For 11 crystals of space group P2_1/c that contain oxygen, the table gives band gaps. Everything in it was computed with PBEsol in Quantum ESPRESSO 7.5. The mean atomic mass is taken from the formula, not from any of the calculations.

```
crystal     band gap (eV)  mean atomic mass (u)
La2YScO6            4.217                 50.77
Rb3CuO2             1.542                 58.66
BiSbO4              1.460                 65.79
LaTaO4              3.471                 63.98
WO2                 0.000                 71.95
Ni2P2O7             0.855                 26.48
MgTi2P2O10          3.268                 22.80
NbRuO4              0.000                 43.00
Ni3P2O8             0.776                 28.16
TaNbO4              0.000                 56.31
Zn3P2O8             3.587                 29.70
```

Comparing the mean atomic mass with the band gap across the table, there is no clear pattern.